Crystals of three elements: elastic constant C11 and shear modulus

Calculations with PBE in Quantum ESPRESSO provided the elastic constant C11 and shear modulus of 15 crystals of three elements, which are summarized in the table below.

| crystal | structure | C11 (GPa) | shear modulus (GPa) |
|---|---|---|---|
| LuAlN2 | P4/mmm | 412.5 | 155.3 |
| GaBiO3 | cubic perovskite | 283.1 | 89.5 |
| VFeSb | half-Heusler | 281.4 | 59.3 |
| TiNiF6 | Fm-3m | 203.2 | 39.1 |
| In2MoO6 | P4_2/mnm | 200.8 | 67.2 |
| Sc2CdO4 | spinel | 190.8 | 56.2 |
| Sc3GaN4 | P-43m | 173.4 | 47.3 |
| Sn4Se3S | Pm-3m | 125.2 | 28.9 |
| CuPtSb | half-Heusler | 119.9 | 5.3 |
| ScH2F | P4/mmm | 113.7 | 26.9 |
| La3AlC | Pm-3m | 106.0 | 35.0 |
| KCdF3 | cubic perovskite | 105.1 | 20.8 |
| La3AlGe | Pm-3m | 97.4 | 20.0 |
| LiBF4 | P-43m | 68.9 | 16.5 |
| K5ICl4 | P4/mmm | 21.1 | 5.5 |

At the upper end of the elastic constant C11 column stands LuAlN2 with 412.5 GPa. At the lower end stands K5ICl4 with 21.1 GPa. There is a general tendency for the elastic constant C11 to be higher in crystals whose shear modulus is higher. An exception is found in KCdF3 and CuPtSb. The shear modulus is 20.8 GPa for KCdF3 and 5.3 GPa for CuPtSb, so KCdF3 has the higher shear modulus, while its elastic constant C11, 105.1 GPa, is lower than that of CuPtSb, 119.9 GPa.